### Crystals that contain selenium compared by Poisson's ratio, bulk modulus and Young's modulus

Calculations with PET-OMat-S in UPET give the Poisson's ratio, bulk modulus and Young's modulus of the 11 crystals that contain selenium collected in the table.

```
crystal	structure	Poisson's ratio	bulk modulus (GPa)	Young's modulus (GPa)
Na3BSeS2	C2/c	0.22	15.78	26
Na8SeS3	Pm-3m	0.24	22.52	35
GeSnTeSe	R3m	0.26	29.28	42
BaHg2SnSe4	I222	0.31	29.92	35
TaCu3SeS3	R3m	0.24	37.41	58
Hg8Te3Se4S	P3m1	0.35	38.29	35
CdPb4Se5	I4/mmm	0.28	41.61	56
Cd12Te2Se9S	Cm	0.34	42.70	40
SnPb3Se4	Cmmm	0.28	43.89	58
MgZn5Te3Se3	P3m1	0.30	45.03	53
Mg4Hg4Se3S5	R3m	0.35	47.90	44
```

The mean Poisson's ratio is 0.34 for the 3 crystals that contain mercury and 0.27 for the rest of the table. There is a tendency for bulk modulus and Poisson's ratio to go together: a higher bulk modulus generally comes with a higher Poisson's ratio.

Compare MgZn5Te3Se3 with Hg8Te3Se4S. The bulk modulus of MgZn5Te3Se3 is 45.03 GPa, that of Hg8Te3Se4S 38.29 GPa, and yet the Poisson's ratio of MgZn5Te3Se3 (0.30) is lower than that of Hg8Te3Se4S (0.35). The comparison of CdPb4Se5 with BaHg2SnSe4 provides a further case. For CdPb4Se5 the bulk modulus is 41.61 GPa, which is higher than the 29.92 GPa found for BaHg2SnSe4, and yet the Poisson's ratio of CdPb4Se5, at 0.28, is lower than that of BaHg2SnSe4, at 0.31.